# Densities of states near the Fermi level for a set of crystals that contain lead

For this part of the work we calculated the densities of states near the Fermi level of 9 crystals that contain lead, using PBEsol as implemented in GPAW, and the results are collected in the table below. The mean atomic mass in the table is not a result of the calculations but follows directly from the formula.

```
crystal,structure,mean atomic mass (u),DOS within 0.2 eV of the Fermi level (states/eV per atom)
SrInPb2O6,Fm-3m,71,1.0
AgPb3,P6_3/mmc,182,0.4
YAlPb,Cmcm,108,0.4
SrPb3,Cu3Au type,177,0.3
AgPbB,P6_3/mmc,109,0.2
Si3Pb,P-3m1,73,0.2
Ge2PbC,R3m,91,0.1
Ba2TaPbO6,P4/mmm,76,0.1
CdSnPbS3,I4mm,89,0.0
```

The highest density of states near the Fermi level in the table belongs to SrInPb2O6 (1.0 states/eV per atom), and the lowest to CdSnPbS3 (0.0 states/eV per atom). We see no clear relation between the density of states near the Fermi level and the mean atomic mass in this table.